Using GPAW and PBEsol, we calculated the density of states near the Fermi level and work function of 9 films that contain palladium, and the table that follows lists them for each crystal.

<table>
<tr><th>crystal</th><th>crystal structure</th><th>film</th><th>DOS within 0.2 eV of the Fermi level (states/eV per atom)</th><th>work function (eV)</th></tr>
<tr><td>Pd2Pt3(100)</td><td>–</td><td>8 Å, Pd at the surface</td><td>1.73</td><td>5.30</td></tr>
<tr><td>Li5Cd2Pd7(11-20)</td><td>–</td><td>10 Å, Cd at the surface</td><td>0.37</td><td>4.36</td></tr>
<tr><td>CoPdSi2(001)</td><td>P2_1</td><td>13.8 Å</td><td>0.45</td><td>4.91</td></tr>
<tr><td>AuPdSn8(010)</td><td>–</td><td>12 Å, Sn at the surface</td><td>0.45</td><td>4.10</td></tr>
<tr><td>TiPdSi2(010)</td><td>Pmn2_1</td><td>11.4 Å</td><td>0.58</td><td>4.67</td></tr>
<tr><td>CoNiPd(110)</td><td>I4mm</td><td>7.3 Å</td><td>1.20</td><td>4.96</td></tr>
<tr><td>FeNi2Pd(100)</td><td>I4/mmm</td><td>3.6 Å</td><td>1.18</td><td>4.88</td></tr>
<tr><td>SrPd2As2(100)</td><td>P4/nmm</td><td>6.6 Å</td><td>0.67</td><td>4.06</td></tr>
<tr><td>Ni3AuPd2(100)</td><td>–</td><td>13 Å, Au at the surface</td><td>1.44</td><td>5.34</td></tr>
</table>

As a rule, though not without exceptions, the crystals whose work function is larger are also those whose density of states near the Fermi level is higher. Contrary to this tendency, CoPdSi2(001) has a larger work function than SrPd2As2(100) (4.91 eV against 4.06 eV), while its density of states near the Fermi level is lower (0.45 states/eV per atom against 0.67 states/eV per atom). With work functions of 4.91 eV and 4.96 eV, CoPdSi2(001) and CoNiPd(110) are practically alike in this respect, but their densities of states near the Fermi level of 0.45 states/eV per atom and 1.20 states/eV per atom are clearly apart. For the 3 crystals in the table that contain nickel, the density of states near the Fermi level averages 1.27 states/eV per atom. The other crystals have a mean density of states near the Fermi level of 0.71 states/eV per atom. Of all the crystals here, Pd2Pt3(100) has the highest density of states near the Fermi level (1.73 states/eV per atom), while Li5Cd2Pd7(11-20) has the lowest (0.37 states/eV per atom).